For 10 crystals of space group R-3m I calculated the formation energy, density and volume per atom with AM05, using SIESTA. The results are in the table. Mean atomic mass is taken from the formula and is not an output of the runs.

| crystal | formation energy (eV/atom) | mean atomic mass (u) | density (g/cm³) | volume per atom (Å³) |
|---|---|---|---|---|
| AgAu | −0.04 | 152.4 | 15.1 | 16.8 |
| Sn2SeS | −0.46 | 87.1 | 5.6 | 25.7 |
| ZnPbS2 | −0.50 | 84.2 | 6.8 | 20.7 |
| Lu2Zn17 | −0.24 | 76.9 | 8.9 | 14.4 |
| Y2Zn17 | −0.28 | 67.9 | 7.7 | 14.7 |
| Y2In3N5 | −0.75 | 59.2 | 7.3 | 13.4 |
| Y2Ga3N5 | −0.83 | 45.7 | 6.6 | 11.5 |
| Co3Ru2Si10 | −0.48 | 44.0 | 5.4 | 13.4 |
| Y2Al3N5 | −1.41 | 32.9 | 5.1 | 10.7 |
| Al4InN5 | −1.02 | 29.3 | 5.3 | 9.2 |

As a rule in this table, a higher density goes together with a higher formation energy. I note Y2In3N5 against Sn2SeS as an exception: the density is 7.3 g/cm³ vs. 5.6 g/cm³, so the density of Y2In3N5 is higher, while its formation energy, −0.75 eV/atom, is lower than the −0.46 eV/atom I get for Sn2SeS. The density grows steadily down the group: Y2Al3N5 5.1 g/cm³, Y2Ga3N5 6.6 g/cm³, Y2In3N5 7.3 g/cm³. Of all entries, AgAu comes out with the highest density (15.1 g/cm³). The lowest density is that of Y2Al3N5, at 5.1 g/cm³.